Using VASP with LDA, the Debye temperature, mean nearest-neighbour distance, longitudinal speed of sound and bulk modulus were calculated for 11 crystals that contain gold. The table below shows what came out.

```
crystal      structure  elastic Debye temperature (K)  mean nearest-neighbour distance (Å)  longitudinal speed of sound (km/s)  bulk modulus (GPa)
AgAuS             Cmcm                            151                                2.382                               2.648               50.46
LiAuSn2          P-3m1                            174                                2.697                               2.802               44.07
Ba2AgAuBi2       P-6m2                            181                                3.063                               3.025               47.37
Ag3Au       Cu3Au type                            226                                2.838                               3.906              152.41
Au4S3O3             C2                            228                                2.105                               3.541               81.55
AuPd            P4/mmm                            246                                2.786                               4.163              211.71
LiAlAu2        Heusler                            248                                2.666                               3.818              124.21
In2Ni3Au        P6/mmm                            286                                2.552                               4.424              141.29
Fe3Au       Cu3Au type                            376                                2.588                               4.773              168.97
AlGaAu2O4         R-3m                            393                                1.976                               5.370              200.86
AlAuO2            R-3m                            431                                1.951                               5.665              208.75
```

- Among these crystals, the longitudinal speed of sound is highest for AlAuO2, where it reaches 5.665 km/s. It is lowest for AgAuS, at 2.648 km/s.
- There is a tendency in the table: where the Debye temperature is higher, the longitudinal speed of sound is usually higher as well. It is a tendency, not a strict law, so some crystals may not follow it.
- One exception is given by Au4S3O3 and Ag3Au, with values of Debye temperature of 228 K and 226 K and values of longitudinal speed of sound of 3.541 km/s and 3.906 km/s. Here the crystal with the higher Debye temperature, Au4S3O3, has the lower longitudinal speed of sound.
- It helps to compare groups. Among the 3 crystals that contain aluminium, the longitudinal speed of sound averages 4.951 km/s, whereas the remaining crystals average 3.660 km/s.